The table below lists the effective electron mass and density of 10 crystals that contain lead. All values were calculated with PBE+D3(BJ) in CP2K 2026.2.

```
crystal       structure  electron mass (mₑ)  density (g/cm³)
Cs2Pb2I3Cl3       P-4m2                0.36              4.4
Cs2Pb2Br3Cl3       Fmmm                0.23              4.4
Cs2Pb2BrCl5      I4/mmm                0.25              4.2
SrCaSnPbO6           Cm                0.38              6.5
ZnPbNCl            P3m1                0.33              5.8
Si5PbC6            P31m                0.36              5.1
SrSn2PbO6          Pmm2                0.22              7.4
BaPbIClF2            Pm                0.77              5.9
SnPbI4             P2/m                0.31              5.5
Cd2PbSe3          I-4m2                0.25              5.7
```

The effective electron mass and the density did not appear to be related in any clear way. The density ranged from 4.2 g/cm³ for Cs2Pb2BrCl5 to 7.4 g/cm³ for SrSn2PbO6. For the 3 crystals that contain caesium, the mean density came to 4.3 g/cm³, compared with 6.0 g/cm³ for all the others.